## Calculated density of states near the Fermi level and defect formation energy of selenium vacancies in crystals that contain selenium

Calculations with PBE in VASP 6.6.1 gave the density of states near the Fermi level and defect formation energy shown below for 9 selenium vacancies in crystals that contain selenium.

```
crystal	crystal structure	defect	DOS within 0.4 eV of the Fermi level (states/eV per atom)	defect formation energy (eV)
AgSnSe2	R-3m	Se vacancy, cell of 27 atoms	0.321	1.5
Cu2SeS	P3m1	Se vacancy (site 3 of 3), cell of 35 atoms	0.351	2.1
PtTeSe	P3m1	Se vacancy, cell of 26 atoms	0.364	1.4
Ga2FeSe4	P-42m	Se vacancy, cell of 27 atoms	0.371	2.7
TaWSe4	–	Se vacancy (next to 1 Ta and 2 W), sheet, cell of 35 atoms	0.467	2.8
Nb2Se3	P2_1/m	Se vacancy (5-fold site), cell of 29 atoms	0.497	3.1
FeCuIr4Se8	F-43m	Se vacancy (next to 1 Fe and 3 Ir), cell of 27 atoms	0.516	3.1
CsFeSe2	Immm	Se vacancy (2-fold site), cell of 31 atoms	0.585	1.8
LaSe	rock salt	Se vacancy, cell of 31 atoms	0.672	4.4
```

The defect formation energy is highest for the Se vacancy in LaSe, at 4.4 eV, and lowest for the Se vacancy in PtTeSe, at 1.4 eV. Most crystals with a higher density of states near the Fermi level also show a higher defect formation energy. The Se vacancy in CsFeSe2 departs from the tendency relative to the Se vacancy in TaWSe4: a higher density of states near the Fermi level (0.585 states/eV per atom against 0.467 states/eV per atom) with a lower defect formation energy (1.8 eV against 2.8 eV). The density of states near the Fermi level of the Se vacancy in PtTeSe, 0.364 states/eV per atom, is close to that of the Se vacancy in Ga2FeSe4, 0.371 states/eV per atom. Their defect formation energies differ clearly: 1.4 eV against 2.7 eV. Each defect is neutral, and its energy is taken with respect to the pure elements as the source or sink of atoms.